The electron affinity, ionisation energy and mean nearest-neighbour distance of 9 single layers are given in the table below. None of these values is measured: each was calculated with PBE+D3(BJ) in GPAW.

```
crystal       electron affinity (eV)  ionisation energy (eV)  mean nearest-neighbour distance (Å)
Ge2CO2                           5.8                     7.5                                 1.86
CdF2                             4.9                     8.8                                 2.27
SiGe2P3                          3.9                     5.7                                 2.32
PdPtS4                           5.2                     6.3                                 2.39
CaZnCl4                          3.7                     8.0                                 2.53
Hf3SeS5                          5.1                     6.1                                 2.55
CrMoGe2Te6                       4.8                     4.9                                 2.60
Bi2Sb2Te3Se3                     4.5                     5.2                                 2.93
Bi5SbTe9                         4.3                     5.3                                 3.06
```

The mean nearest-neighbour distance ranges from 1.86 Å for Ge2CO2 up to 3.06 Å for Bi5SbTe9. Crystals whose mean nearest-neighbour distance is larger mostly turn out to have a lower ionisation energy. CaZnCl4 goes against this. Its mean nearest-neighbour distance is larger than that of SiGe2P3 (2.53 Å against 2.32 Å), yet its ionisation energy is higher (8.0 eV against 5.7 eV). Another case that does not fit is Bi5SbTe9 against CrMoGe2Te6. Although Bi5SbTe9 has the larger mean nearest-neighbour distance, at 3.06 Å rather than 2.60 Å, its ionisation energy of 5.3 eV is higher than the 4.9 eV calculated for CrMoGe2Te6. Although the mean nearest-neighbour distance of CaZnCl4 (2.53 Å) is very close to that of Hf3SeS5 (2.55 Å), the ionisation energy is quite different: 8.0 eV against 6.1 eV.